This table gives calculated maximum shift of a host atom and defect formation energy for 9 point defects in crystals that contain germanium. All values come from PBEsol calculations that we run in VASP.

| crystal | crystal structure | defect | max. shift of a host atom (Å) | defect formation energy (eV) |
|---|---|---|---|---|
| Cd4SiGeO8 | P2/m | Si-on-Cd antisite (site 1 of 2), cell of 28 atoms | 0.508 | -0.2 |
| Ga4GeO8 | C2/m | O vacancy (next to 1 Ga and 2 Ge), cell of 25 atoms | 0.321 | 4.3 |
| SiGeSn2O8 | P2/m | Si-on-Ge antisite, cell of 48 atoms | 0.090 | -2.6 |
| Ru4Si3Ge | R3 | Ru vacancy (next to 1 Ge, 6 Ru and 6 Si), cell of 31 atoms | 0.193 | 1.6 |
| Si3Ge2SnN8 | Pm | N vacancy (site 6 of 8), cell of 27 atoms | 0.565 | 3.1 |
| ZnCu2GeS4 | I-42m | Zn vacancy, cell of 31 atoms | 0.147 | 2.1 |
| Zr4GeSb7 | Pm | Sb vacancy (site 7 of 7), cell of 23 atoms | 0.295 | 1.4 |
| GeSnO4 | Pmn2_1 | Ge vacancy, cell of 23 atoms | 0.314 | 11.6 |
| SiGeO4 | I4_1md | Ge vacancy, cell of 47 atoms | 0.134 | 11.4 |

The defect formation energy does not follow the maximum shift of a host atom in any clear way here. Of all the crystals here, the Ge vacancy in GeSnO4 shows the highest defect formation energy, at 11.6 eV, while the Si-on-Ge antisite in SiGeSn2O8 shows the lowest defect formation energy, at -2.6 eV. All defects here are neutral. Their energies refer to atoms exchanged with the pure elements.